The table below lists the density of states near the Fermi level and work function of 16 films that contain germanium, which we calculate with PBE in VASP. We take the structures from an earlier relaxation with PBEsol.

| crystal | crystal structure | film | DOS within 0.2 eV of the Fermi level (states/eV per atom) | work function (eV) |
|---|---|---|---|---|
| Li2ZnGe(110) | F-43m | 8.6 Å | 0.101 | 3.32 |
| SnGeSiC(11-20) | R3m | 9.3 Å | 0.258 | 4.47 |
| ZrGe2(010) | Cmcm | 22.3 Å | 0.298 | 4.16 |
| Pd2SiGe(100) | Pmn2_1 | 3.5 Å | 0.464 | 4.64 |
| TiRuGe(001) | P4/nmm | 12.1 Å | 0.472 | 3.84 |
| MnAlGe(001) | P4/nmm | 11.7 Å | 0.472 | 4.58 |
| NiPtSiGe(010) | Pmc2_1 | 11.8 Å | 0.475 | 4.67 |
| NiGe(001) | Pnma | 8.6 Å | 0.482 | 4.46 |
| TiSiGe(010) | C2/c | 12.5 Å | 0.506 | 4.51 |
| HfNiGe2(100) | Pmn2_1 | 5.8 Å | 0.575 | 4.30 |
| CoPtSiGe(100) | Pmn2_1 | 3.5 Å | 0.624 | 4.67 |
| Ta5Si4Ge6(0001) | – | 11 Å, Si at the surface | 0.669 | 4.31 |
| CoRuSiGe(100) | P2_1 | 4.6 Å | 0.731 | 4.43 |
| TaGe2(0001) | – | 9 Å, Ge at the surface | 0.806 | 4.31 |
| TiGe2(100) | Fddd | 6.3 Å | 0.862 | 4.00 |
| Ni2Ge(11-20) | P6_3/mmc | 4.0 Å | 1.050 | 4.74 |

We find no clear link between density of states near the Fermi level and work function in these data. At the top of the range for density of states near the Fermi level stands Ni2Ge(11-20) with 1.050 states/eV per atom. At the bottom stands Li2ZnGe(110) with 0.101 states/eV per atom.